Here are 10 crystals of space group P-4m2. We calculated their lattice parameter a, elastic constant C13 and Debye temperature with Stillinger-Weber, using LAMMPS. The mean atomic mass isn't a calculated result. It follows straight from the formula.

```
crystal   a (Å)  C13 (GPa)  elastic Debye temperature (K)  mean atomic mass (u)
ZnHgS2    3.984       61.6                            225                 82.52
Cd2TeSe   4.418       34.9                            216                107.85
Zn3HgSe4  4.069       45.7                            231                 89.08
Zn6Te5S   4.222       48.5                            232                 88.53
ZnHgSe2   4.135       44.1                            203                105.98
Cd2SeS    4.198       37.4                            289                 83.96
Hg4TeS3   4.213       51.3                            174                128.27
Hg2TeS    4.324       44.9                            156                140.21
ZnCdTe2   4.446       35.5                            197                108.25
Hg4Te3Se  4.499       36.9                            144                158.02
```

- Now compare the elastic constant C13 with the lattice parameter a. A higher elastic constant C13 mostly comes with a smaller lattice parameter a.
- Here's an exception. The elastic constant C13 of Zn6Te5S, 48.5 GPa, is higher than the 44.1 GPa of ZnHgSe2. Even so, the lattice parameter a of Zn6Te5S is larger: 4.222 Å, where ZnHgSe2 has 4.135 Å.
- Same thing with Hg4TeS3 and Zn3HgSe4. Look at elastic constant C13 first. Hg4TeS3 is at 51.3 GPa and Zn3HgSe4 is at 45.7 GPa, so Hg4TeS3 has the higher elastic constant C13. Now lattice parameter a. Hg4TeS3 is at 4.213 Å and Zn3HgSe4 is at 4.069 Å. So the lattice parameter a of Hg4TeS3 is larger.
- There are 3 crystals here that contain cadmium. On average their elastic constant C13 is 35.9 GPa, against 47.6 GPa for the remaining ones.
- The elastic constant C13 runs from 34.9 GPa for Cd2TeSe up to 61.6 GPa for ZnHgS2.